For 12 crystals of four elements, the table reports the mean nearest-neighbour distance, formation energy and density. These are calculated values: MACE 0.3.16 was used with MACE-MPA-0+D3(BJ) throughout. Unlike the other columns, the mean atomic mass was not calculated but taken from the formula of each crystal.

\begin{tabular}{lrrrr}
\hline
crystal & mean nearest-neighbour distance (Å) & formation energy (eV/atom) & density (g/cm³) & mean atomic mass (u) \\
\hline
Sc2GaInSe6 (P-6m2) & 2.62 & -0.96 & 4.93 & 74.83 \\
Mo2TeSe2S (P3m1) & 2.53 & -0.63 & 6.86 & 84.92 \\
WMo3Se4S4 (R3m) & 2.45 & -0.82 & 6.77 & 76.32 \\
Ba2SrZr3O9 (Cmmm) & 2.27 & -3.45 & 5.77 & 52.00 \\
NaHf2BiO6 (I-42m) & 2.16 & -2.87 & 8.60 & 68.49 \\
ZrTi2Pb3O9 (Cmmm) & 2.10 & -2.52 & 8.02 & 63.50 \\
Na2TaNbO6 (R-3) & 2.07 & -2.74 & 5.73 & 41.58 \\
Ca2TaAlO6 (P4/mmm) & 2.04 & -3.24 & 5.45 & 38.41 \\
ZrHf2TiO8 (C222) & 2.01 & -3.55 & 6.35 & 52.01 \\
LiTa2AgO6 (R3) & 2.00 & -2.53 & 8.19 & 57.27 \\
YScNb2O8 (P2) & 1.97 & -3.24 & 5.07 & 37.31 \\
Zr2TiSi3O12 (P2) & 1.70 & -3.08 & 2.96 & 28.14 \\
\hline
\end{tabular}

Looking at the formation energy and the mean atomic mass side by side, the two tend to rise together. Not every pair follows the trend. Zr2TiSi3O12, whose formation energy is higher than that of ZrHf2TiO8 (−3.08 eV/atom versus −3.55 eV/atom), has a mean atomic mass of 28.14 u, which is lower than the 52.01 u found for ZrHf2TiO8. The formation energy ranges from −3.55 eV/atom for ZrHf2TiO8 to −0.63 eV/atom for Mo2TeSe2S.